Computed volume per atom and density across crystals that contain antimony

For 11 crystals that contain antimony, the volume per atom and density were calculated with PBE, using the unnamed plane-wave code, and the results are collected in the table. Unlike the other columns, the mean atomic mass needs no calculation. It is fixed by the chemical formula. Volumes calculated with PBE tend to be slightly larger than measured ones, which makes the densities slightly too low.

```
crystal      structure  volume per atom (Å³)  mean atomic mass (u)  density (g/cm³)
YSbI6             Cmmm                 36.42                   122            5.540
InSb5           P6/mmm                 51.41                   121            3.896
Sb3As       Cu3Au type                 25.46                   110            7.177
Ge2Sb2Te        P6/mmm                 28.30                   103            6.059
Ge2Sb2Se         P-6m2                 28.71                    94            5.412
Li3Ta2Sb3        Pm-3m                 21.84                    94            7.109
NiSb       zinc blende                 23.29                    90            6.433
Ge2Sb2O          P-3m1                 28.38                    81            4.736
AlSbSe3       P6_3/mmc                 27.45                    77            4.667
Be4Sb3           Im-3m                 18.90                    57            5.037
Li7Sb             R-3m                 18.89                    21            1.872
```

Crystals with a larger volume per atom tend to have a higher mean atomic mass as well. Compare Ge2Sb2O with Sb3As: although Ge2Sb2O has the larger volume per atom, 28.38 Å³ as opposed to 25.46 Å³, its mean atomic mass (81 u) is lower than that of Sb3As (110 u).